Screening crystals that contain hafnium by band gap and mean nearest-neighbour distance

Here we give the band gap and mean nearest-neighbour distance for 13 crystals that contain hafnium. These are calculated values, obtained with PBEsol+U in SIESTA 5.4.2.

<table>
<tr><th>crystal</th><th>structure</th><th>band gap (eV)</th><th>mean nearest-neighbour distance (Å)</th></tr>
<tr><td>BaSrHfTiO6</td><td>F-43m</td><td>2.6</td><td>2.1606</td></tr>
<tr><td>Ba2SrHf3O9</td><td>Cmmm</td><td>3.5</td><td>2.2329</td></tr>
<tr><td>CaHfTiPbO6</td><td>I-4</td><td>2.9</td><td>2.0980</td></tr>
<tr><td>SrHfO3</td><td>I4/mcm</td><td>4.0</td><td>2.1737</td></tr>
<tr><td>ZrHfO4</td><td>I-4m2</td><td>3.9</td><td>2.0610</td></tr>
<tr><td>Sr4Zr2HfTiO12</td><td>P4/m</td><td>3.0</td><td>2.1389</td></tr>
<tr><td>CaHfTiPbO6</td><td>P-42c</td><td>2.9</td><td>2.1038</td></tr>
<tr><td>Zr2HfTiO8</td><td>C222</td><td>3.1</td><td>2.0141</td></tr>
<tr><td>Hf2N2O</td><td>I4/mmm</td><td>1.8</td><td>2.0152</td></tr>
<tr><td>ZrHf2TiO8</td><td>C222</td><td>3.2</td><td>2.0157</td></tr>
<tr><td>Ba2HfTiO6</td><td>Fm-3m</td><td>2.7</td><td>2.1835</td></tr>
<tr><td>Sr2HfTiO6</td><td>I4/m</td><td>3.0</td><td>2.1099</td></tr>
<tr><td>CaHfTiPbO6</td><td>P-42_1m</td><td>2.4</td><td>2.1033</td></tr>
</table>

Zr2HfTiO8 and Ba2SrHf3O9 mark the lower and upper limits of the mean nearest-neighbour distance, with 2.0141 Å and 2.2329 Å respectively. Across the table, the mean nearest-neighbour distance does not follow the band gap in any obvious way.